### Computed minimum direct gaps for crystals that contain oxygen

For 7 crystals that contain oxygen, the table lists minimum direct gaps. These are calculated values, obtained with r2SCAN+D3(BJ) in GPAW. These calculations start from structures relaxed earlier with PBE. Just to be clear, the mean atomic masses are not computed results but are simply derived from the formulae.

```
crystal,structure,mean atomic mass (u),minimum direct gap (eV)
SnO2,P3_221,50.2,2.4
SiGeO4,C2,27.5,4.9
CdSeO4,Cmcm,42.6,2.6
MgZn2CdO4,Amm2,41.4,1.1
MgZnO2,P4/mmm,30.4,3.4
ZnO,wurtzite,40.7,1.2
ZnCd3O4,P-43m,58.3,0.2
```

There is a general tendency for the minimum direct gap to be smaller where the mean atomic mass is higher. The trend breaks down for SnO2 and MgZn2CdO4. Although SnO2 has the higher mean atomic mass of the two (50.2 u and 41.4 u), its minimum direct gap is larger than that of MgZn2CdO4 (2.4 eV and 1.1 eV).

Averaged over the 4 crystals that contain zinc, the minimum direct gap is 1.5 eV. For the others it is 3.3 eV. Of all the crystals here, SiGeO4 has the largest minimum direct gap (4.9 eV) and ZnCd3O4 the smallest (0.2 eV).